**Calculated gap between filled and empty levels and defect formation energy of selenium vacancies**

Below are 9 selenium vacancies with their gap between filled and empty levels and defect formation energy. The values come from calculations with PBE+D3(BJ), run in GPAW.

| crystal | crystal structure | defect | gap between filled and empty levels (eV) | defect formation energy (eV) |
|---|---|---|---|---|
| Mo4TeSe7 | P3m1 | Se vacancy (site 3 of 7), cell of 35 atoms | 0.117 | 3.21 |
| Ga2TeSe | R3m | Se vacancy, cell of 27 atoms | 0.138 | 3.17 |
| Mo2Se3S | P3m1 | Se vacancy (site 2 of 3), cell of 23 atoms | 0.247 | 3.03 |
| WMo3Se6S2 | P3m1 | Se vacancy (site 4 of 6), cell of 35 atoms | 0.363 | 2.95 |
| GaIn3Se3S | P3m1 | Se vacancy (site 1 of 3), cell of 31 atoms | 0.467 | 2.13 |
| Bi2Sb2Te3Se3 | R3m | Se vacancy (site 2 of 3), cell of 29 atoms | 0.261 | 2.07 |
| BiSb3Te3Se3 | R3m | Se vacancy (site 3 of 3), cell of 29 atoms | 0.121 | 1.90 |
| ZnPbTeSe | R3m | Se vacancy, cell of 27 atoms | 0.325 | 1.71 |
| HfSn2Se6 | C2/m | Se vacancy (next to 1 Hf and 2 Sn), cell of 26 atoms | 0.000 | 1.60 |

The defect formation energy varies without a clear pattern as the gap between filled and empty levels changes. The largest value of the gap between filled and empty levels is 0.467 eV, for the Se vacancy in GaIn3Se3S. The smallest is 0.000 eV, for the Se vacancy in HfSn2Se6. Among the crystals, 3 contain sulfur. On average, their gap between filled and empty levels is 0.359 eV. The remaining crystals average 0.160 eV.